Calculated minimum direct gaps for crystals of space group R-3m that contain nitrogen

For 7 crystals of space group R-3m that contain nitrogen I computed the minimum direct gaps using GLLB-SC as implemented in GPAW. The values are collected below. The geometries come from an earlier relaxation with r2SCAN. The mean atomic mass is not a result of the calculations. It follows directly from the formula.

```
crystal   minimum direct gap (eV)  mean atomic mass (u)
SrCN2                       7.233                 31.91
ZnSnN2                      1.543                 53.03
Zr3Ge3N8                    3.078                 43.12
MgCN2                       7.227                 16.08
BaCN2                       6.820                 44.34
SnCN2                       2.604                 39.68
CaCN2                       7.365                 20.03
```

Crystals with a higher mean atomic mass mostly have a smaller minimum direct gap, though not without exceptions. BaCN2 does not fit this: its mean atomic mass is higher than that of SnCN2 (44.34 u against 39.68 u), yet its minimum direct gap is larger (6.820 eV against 2.604 eV). The minimum direct gap ranges from 1.543 eV for ZnSnN2 to 7.365 eV for CaCN2. Along MgCN2 7.227 eV, CaCN2 7.365 eV, SrCN2 7.233 eV, BaCN2 6.820 eV I see no steady trend in the minimum direct gap.